The table lists the maximum shift of a host atom and defect formation energy of 9 point defects in crystals that contain gold, all calculated with MACE-MPA-0 in MACE 0.3.16.

| crystal | crystal structure | defect | max. shift of a host atom (Å) | defect formation energy (eV) |
|---|---|---|---|---|
| Cd8Au5 | I-43m | Cd vacancy (11-fold site), cell of 25 atoms | 0.476 | -0.157 |
| Ni2AuSn | Heusler | Au vacancy, cell of 31 atoms | 0.076 | 0.837 |
| MnAu2 | I4/mmm | Au-on-Mn antisite, cell of 27 atoms | 0.046 | 0.882 |
| Mg2Au3 | P-3m1 | Mg vacancy, cell of 29 atoms | 0.454 | 1.725 |
| InNi2AuBi | P3m1 | Bi-on-Ni antisite (next to 3 Au, 3 Bi, 2 In and 3 Ni), cell of 30 atoms | 0.424 | 1.844 |
| RbLaAu4O8 | I-4 | O vacancy (site 2 of 2), cell of 27 atoms | 0.450 | 1.873 |
| Au2S | Pn-3m | S interstitial, cell of 25 atoms | 0.624 | 1.901 |
| AlAuO2 | P6_3/mmc | O vacancy, cell of 31 atoms | 0.870 | 3.838 |
| Au3Pd | Cu3Au type | Pd interstitial, cell of 33 atoms | 1.860 | 3.995 |

The Pd interstitial in Au3Pd has the highest defect formation energy in the table, 3.995 eV, and the Cd vacancy in Cd8Au5 has the lowest defect formation energy, -0.157 eV. The defect formation energy and the maximum shift of a host atom mostly go up together in this table. The Bi-on-Ni antisite in InNi2AuBi and the Cd vacancy in Cd8Au5 break the tendency. The defect formation energy is higher for the Bi-on-Ni antisite in InNi2AuBi (1.844 eV, against -0.157 eV), while the maximum shift of a host atom is smaller for the Bi-on-Ni antisite in InNi2AuBi (0.424 Å, against 0.476 Å). All defects here carry no charge. We compute their energies for atoms exchanged with the pure elements.